This entry gives lattice parameter a, density of states near the Fermi level and density for 9 crystals of space group I4/mmm that contain phosphorus. The values come from LDA calculations in Quantum ESPRESSO 7.5. Mean atomic mass comes from the formula alone, not from the calculations.

```
crystal,mean atomic mass (u),a (Å),DOS within 0.2 eV of the Fermi level (states/eV per atom),density (g/cm³)
LiNi2P2,37.25,3.69,0.5,5.02
CaNi2P2,43.88,3.82,0.4,5.44
CaPd2P2,62.97,4.08,0.4,6.59
YNi2P2,53.65,3.80,0.3,6.69
SrRh2P2,71.08,3.89,0.6,6.78
CaRh2P2,61.57,3.95,0.6,6.84
BaRh2P2,81.02,3.88,0.6,7.14
LaNi2P2,63.65,3.93,0.4,7.24
YRu2P2,70.60,3.98,0.4,7.83
```

A higher density mostly goes with a higher mean atomic mass in this table. Compare LaNi2P2 with SrRh2P2. LaNi2P2 has the higher density (7.24 g/cm³ against 6.78 g/cm³), but its mean atomic mass is lower (63.65 u against 71.08 u). Density is mean atomic mass over volume per atom. SrRh2P2 has the heavier atoms, but its volume per atom of 17.396 Å³ exceeds the 14.602 Å³ of LaNi2P2 by enough to make it less dense. YRu2P2 and BaRh2P2 also break the trend. YRu2P2 has the higher density (7.83 g/cm³ against 7.14 g/cm³), but its mean atomic mass of 70.60 u is lower than the 81.02 u of BaRh2P2. Why is BaRh2P2 less dense than YRu2P2 with heavier atoms? Its atoms take up more room, 18.834 Å³ per atom against 14.969 Å³. Down one group: CaRh2P2 6.84 g/cm³, SrRh2P2 6.78 g/cm³, BaRh2P2 7.14 g/cm³. The density does not change in one direction.